# Volume per atom and density of crystals of space group R3m

What follows is a table of volume per atom and density for 12 crystals of space group R3m, computed with PBE in VASP. Unlike the other columns, the mean atomic mass is simply worked out from the formula and is not a computed result.

```
crystal    mean atomic mass (u)  volume per atom (Å³)  density (g/cm³)
NaCNO                     16.25                 14.79            1.825
Si5C3                     22.06                 12.96            2.827
LiGeN                     31.19                 12.57            4.120
Na3YbGeSe                 65.60                 26.17            4.162
Na2Ru                     49.02                 19.32            4.213
SrTiO3                    36.70                 12.33            4.942
CdGeAs2                   83.72                 27.06            5.138
Al3BiO3                   48.27                 15.08            5.316
SnC3                      38.69                 11.14            5.767
In3BiO3                   85.92                 20.69            6.896
CeO2                      57.37                 13.60            7.008
Pr4Hg                    152.85                 35.56            7.137
```

Pr4Hg has the highest density in the table, at 7.137 g/cm³. The lowest density belongs to NaCNO, at 1.825 g/cm³. On the whole, the mean atomic mass goes up with the density: where the density is higher, the mean atomic mass is mostly higher too. An example that does not fit is SnC3, whose density of 5.767 g/cm³ is higher than the 4.162 g/cm³ of Na3YbGeSe, while its mean atomic mass, at 38.69 u, is lower than the 65.60 u of Na3YbGeSe. Na3YbGeSe is less dense than SnC3 even with its heavier atoms. The whole explanation is volume: Na3YbGeSe has 26.17 Å³ per atom, SnC3 has 11.14 Å³. Density being mean atomic mass over volume per atom, the larger volume decides it. Among the 3 crystals that contain sodium, the density averages 3.400 g/cm³, while the other crystals average 5.461 g/cm³. CeO2 and Pr4Hg have nearly the same density (7.008 g/cm³ and 7.137 g/cm³), but their mean atomic mass differs clearly: 57.37 u against 152.85 u.